**Table of defect formation energy and outward shift of the neighbours for point defects in crystals that contain lead**

Calculations with SevenNet-l3i5 in SevenNet supply the defect formation energy and outward shift of the neighbours of the 14 point defects in crystals that contain lead shown below.

| crystal | crystal structure | defect | defect formation energy (eV) | mean outward shift of neighbours (Å) |
|---|---|---|---|---|
| TiSnPb2O6 | R3m | Ti-on-Pb antisite (site 2 of 2), cell of 30 atoms | -0.83 | -0.1 |
| SrGe2PbO6 | P4/mmm | O vacancy (site 1 of 2), cell of 29 atoms | 3.16 | -0.1 |
| Pb2SeS | P4/nmm | S-on-Se antisite, cell of 32 atoms | 0.05 | 0.0 |
| SnPbSe2 | P4/nmm | Sn-on-Pb antisite, cell of 32 atoms | 0.27 | 0.0 |
| Pb2TeSe | Cm | Te-on-Pb antisite (site 5 of 6), cell of 24 atoms | 1.38 | 0.0 |
| ZnCu2PbS4 | I-4 | Cu vacancy (site 1 of 2), cell of 31 atoms | 1.31 | 0.0 |
| ZrTi2Pb3O9 | Pmm2 | O vacancy (site 4 of 6), cell of 29 atoms | 5.10 | 0.1 |
| SnPb4TeSe4 | R3m | Pb vacancy (site 2 of 4), cell of 29 atoms | 1.07 | 0.1 |
| PbTe | rock salt | Te vacancy, cell of 31 atoms | 1.54 | 0.1 |
| Ba2TiPbO6 | P4mm | Ba vacancy, cell of 29 atoms | 7.90 | 0.1 |
| CaHf2PbO6 | Imm2 | O vacancy (site 1 of 3), cell of 39 atoms | 6.47 | 0.1 |
| Zr3PbO4F6 | Fm-3m | Zr vacancy, cell of 27 atoms | 15.48 | 0.2 |
| HfTiPb2O6 | P4mm | Hf vacancy, cell of 39 atoms | 13.14 | 0.2 |
| Ti2SnPb3O9 | Cmm2 | Pb vacancy (site 1 of 2), cell of 29 atoms | 3.76 | 0.2 |

In general, a larger outward shift of the neighbours is accompanied by a higher defect formation energy, though the relation is not strict. An exception is found in the Pb vacancy in SnPb4TeSe4 and the O vacancy in SrGe2PbO6. The outward shift of the neighbours of the Pb vacancy in SnPb4TeSe4 is larger (0.1 Å against -0.1 Å), but its defect formation energy, at 1.07 eV, is lower than that of the O vacancy in SrGe2PbO6, at 3.16 eV. The highest defect formation energy in the table belongs to the Zr vacancy in Zr3PbO4F6 (15.48 eV). The lowest is that of the Ti-on-Pb antisite in TiSnPb2O6 (-0.83 eV).